## Net spin moment per atom and density of states near the Fermi level of crystals with the Heusler structure

For 13 crystals with the Heusler structure, the net spin moment per atom and density of states near the Fermi level below were computed with r2SCAN using VASP. The crystal structures were relaxed beforehand with PBE.

\begin{tabular}{lrr}
\hline
crystal & net moment per atom (μB) & DOS within 0.2 eV of the Fermi level (states/eV per atom) \\
\hline
Hf2TiMo & 0.0 & 1.813 \\
AlFe2W & 0.2 & 0.704 \\
CoAg2Sn & 0.5 & 1.407 \\
GaCoW2 & 0.5 & 0.951 \\
VNi2Sn & 0.5 & 1.029 \\
FePt2Ir & 0.8 & 1.031 \\
MnCd2Rh & 1.0 & 0.589 \\
NbMn2Al & 1.1 & 0.565 \\
Ba2NdIn & 1.2 & 2.007 \\
Ca2NdIn & 1.2 & 3.579 \\
Sr2NdIn & 1.2 & 3.883 \\
MgFeCo2 & 1.3 & 0.896 \\
CdFeCo2 & 1.5 & 0.967 \\
\hline
\end{tabular}

Sorting by density of states near the Fermi level gives no clear order in net spin moment per atom. The 3 crystals that contain indium have a mean density of states near the Fermi level of 3.156 states/eV per atom, the others one of 0.995 states/eV per atom. GaCoW2 and CdFeCo2 have nearly the same density of states near the Fermi level (0.951 states/eV per atom, 0.967 states/eV per atom) but clearly different net spin moments per atom (0.5 μB, 1.5 μB). The density of states near the Fermi level shows no steady trend down the group: Ca2NdIn 3.579 states/eV per atom, Sr2NdIn 3.883 states/eV per atom, Ba2NdIn 2.007 states/eV per atom.